Here are the minimum direct gap and mean nearest-neighbour distance I calculated for 9 crystals that contain germanium, using rVV10 as implemented in the unnamed code.

```
crystal,structure,minimum direct gap (eV),mean nearest-neighbour distance (Å)
HfSi2GeO8,Pmm2,2.64,1.82
ZnGe2H6,P2_1/c,2.57,1.65
TiGeO3,R-3,1.74,1.93
GeSnI2Br2,P2/m,1.58,2.98
GeSe,wurtzite,1.37,2.63
Ge2BrN,Pmn2_1,1.10,2.20
Ge4Sn4Te9S3,P1,0.42,2.58
GeSnBi4Te8,P-1,0.41,3.11
GeSnBi4Se8,C2/m,0.23,2.91
```

The minimum direct gap tends to move opposite to the mean nearest-neighbour distance, in the sense that crystals whose mean nearest-neighbour distance is larger mostly have a smaller minimum direct gap. An example that does not follow the pattern is GeSnI2Br2, whose mean nearest-neighbour distance of 2.98 Å exceeds the 2.58 Å of Ge4Sn4Te9S3, while the minimum direct gap of GeSnI2Br2 (1.58 eV) is larger than that of Ge4Sn4Te9S3 (0.42 eV). The largest mean nearest-neighbour distance belongs to GeSnBi4Te8 and the smallest mean nearest-neighbour distance belongs to ZnGe2H6, with values of 3.11 Å and 1.65 Å.